### Nitrogen vacancies in crystals that contain nitrogen, calculated maximum atomic spin moment and maximum gap near the Fermi level

Calculations with LDA in SIESTA were performed for 7 nitrogen vacancies in crystals that contain nitrogen, and the resulting maximum atomic spin moment and maximum gap near the Fermi level are collected in the table below. The geometries were taken from an earlier relaxation with r2SCAN.

```
crystal,crystal structure,defect,max. spin moment of an atom (μB),max. gap near the Fermi level (eV)
Si3N4,P6_3/m,"N vacancy (site 2 of 2), cell of 27 atoms",0.204,2.32
Sc3Al4GaN8,Cm,"N vacancy (site 4 of 8), cell of 31 atoms",0.244,0.86
Zn4Si3GeN8,P1,"N vacancy (site 2 of 8), cell of 31 atoms",0.272,1.85
AlBN2,P3m1,"N vacancy (next to 1 B), cell of 35 atoms",0.415,2.82
AlGaB4N6,Pm,"N vacancy (site 3 of 6), cell of 23 atoms",0.430,2.37
BN,wurtzite,"N vacancy, cell of 47 atoms",0.507,3.75
BaC2S2N2,C2/c,"N vacancy, cell of 27 atoms",0.580,2.39
```

As a rule, the crystals with the larger maximum gap near the Fermi level are also those with the larger maximum atomic spin moment. This does not hold for the N vacancy in Si3N4 and the N vacancy in Sc3Al4GaN8. The maximum gap near the Fermi level of the N vacancy in Si3N4 is larger (2.32 eV against 0.86 eV), but its maximum atomic spin moment is smaller (0.204 μB against 0.244 μB). In this set, the maximum gap near the Fermi level is largest for the N vacancy in BN and smallest for the N vacancy in Sc3Al4GaN8, with values of 3.75 eV and 0.86 eV. The 3 crystals that contain boron have a mean maximum gap near the Fermi level of 2.98 eV, the others one of 1.85 eV.